# Crystals of space group Pmn2_1 that contain aluminium and their lattice parameter a and band gap

We calculated lattice parameter a and band gap for 17 crystals of space group Pmn2_1 that contain aluminium with PBEsol, using Quantum ESPRESSO, and put the results in the table below.

| crystal | a (Å) | band gap (eV) |
|---|---|---|
| AlBN2 | 2.8215 | 4.00 |
| AlHO2 | 2.8443 | 6.01 |
| AlGaO3 | 3.0605 | 2.49 |
| GaAlN2 | 3.1480 | 2.89 |
| AlBP2 | 3.4505 | 0.38 |
| Al2SeS | 3.6980 | 1.68 |
| ScTaAl2 | 3.7642 | 0.00 |
| Al2PBr | 3.8275 | 1.25 |
| GaAlP2 | 3.8450 | 1.43 |
| AlGaSe3 | 3.8460 | 0.54 |
| TiAl2Cu | 4.1130 | 0.00 |
| Al2CoCu | 4.1234 | 0.00 |
| TiAl2Ni | 4.1520 | 0.00 |
| AlInAs2 | 4.1555 | 0.56 |
| Al2SbAs | 4.1837 | 0.78 |
| TiAl2Pt | 4.3455 | 0.00 |
| InAlSb2 | 4.4661 | 0.45 |

Lattice parameter a and band gap mostly pull in opposite directions in this table. One exception is Al2SbAs against ScTaAl2: Al2SbAs has the larger lattice parameter a (4.1837 Å versus 3.7642 Å), but its band gap is larger, 0.78 eV versus 0.00 eV. Take the 3 crystals that contain titanium: mean lattice parameter a 4.2035 Å. The others: mean lattice parameter a 3.6596 Å. InAlSb2 has the largest lattice parameter a here, 4.4661 Å. At the other end is AlBN2, with 2.8215 Å.